## Electron affinity and band gap calculated for films that contain sulfur

The table below gives electron affinity and band gap for 8 films that contain sulfur. All values were obtained from LDA calculations carried out in GPAW. The crystal structures had been relaxed with r2SCAN before these calculations.

```
crystal	crystal structure	film	electron affinity (eV)	band gap (eV)
Ca3SeS2(11-20)	P-6m2	8.0 Å	2.727	2.1
TlBS3(010)	P2_1/c	11.8 Å	3.022	1.8
BPS4(100)	I-4	10.6 Å	3.234	2.1
Mg2SeS(100)	Pmmn	3.8 Å	3.926	1.8
ZnS(10-10)	wurtzite	6.6 Å	3.981	2.3
CdHgS2(100)	Pca2_1	3.6 Å	4.327	1.4
BaAg2SnS4(010)	I222	10.7 Å	4.476	1.1
HfSnS4(110)	Imma	5.1 Å	5.100	1.1
```

The largest electron affinity in the table belongs to HfSnS4(110) (5.100 eV), and the smallest to Ca3SeS2(11-20) (2.727 eV). In general, the electron affinity is smaller where the band gap is larger, with some exceptions. ZnS(10-10) runs against this trend. Its band gap is larger than that of TlBS3(010) (2.3 eV against 1.8 eV), yet its electron affinity is larger (3.981 eV against 3.022 eV).